Listed here are 8 crystals of space group P4/mmm with their formation energies, calculated at the RPA@r2SCAN level using VASP 6.6.1. The geometry of each crystal comes from a prior relaxation with r2SCAN. Unlike the other columns, the mean atomic mass was not calculated but derived from the formula of each crystal.

```
crystal  mean atomic mass (u)  formation energy (eV/atom)
RuSi2                      52                     -0.3451
AlCuPd2                    76                     -0.6464
TaCo2Ru                   100                     -0.1673
CoW                       121                      0.1333
Rh2WMo                    121                     -0.1630
RhW                       143                     -0.1508
TaPt                      188                     -0.6710
IrW                       188                     -0.2809
```

Sorting the crystals by formation energy does not bring their mean atomic masses into any recognizable pattern.